# Mean nearest-neighbour distance and basal-plane Drude plasma energy of crystals that contain tantalum

The following table gives calculated values of mean nearest-neighbour distance and basal-plane Drude plasma energy for 14 crystals that contain tantalum. All values were obtained with r2SCAN in the unnamed plane-wave code.

| crystal | mean nearest-neighbour distance (Å) | basal-plane Drude plasma energy (eV) |
|---|---|---|
| TiTaVN3 (P-6) | 2.009 | 2.7 |
| TaSiC2 (P-6m2) | 2.015 | 6.2 |
| TaN (P-62m) | 2.081 | 3.3 |
| Ta2NbN3 (P-62m) | 2.092 | 3.2 |
| TiTaCN (R3m) | 2.161 | 7.5 |
| Ta2NbC3 (P-3m1) | 2.226 | 7.7 |
| ZrTa2C3 (I4/mmm) | 2.235 | 6.7 |
| HfTaN2 (P-3m1) | 2.246 | 5.9 |
| HfTaC2 (P4/mmm) | 2.268 | 6.6 |
| TaCo2Rh (P4/mmm) | 2.611 | 4.6 |
| ZrTaV2Ge2 (P4mm) | 2.612 | 3.9 |
| Ta2CuRu (P4mm) | 2.651 | 4.1 |
| TiTaSi (P3m1) | 2.686 | 5.0 |
| TaAl3Ag2 (P4mm) | 2.808 | 5.5 |

Comparing the mean nearest-neighbour distance with the basal-plane Drude plasma energy across the table reveals no consistent pattern. TaAl3Ag2 stands at the upper end of the range, with a mean nearest-neighbour distance of 2.808 Å, and TiTaVN3 at the lower end, with 2.009 Å.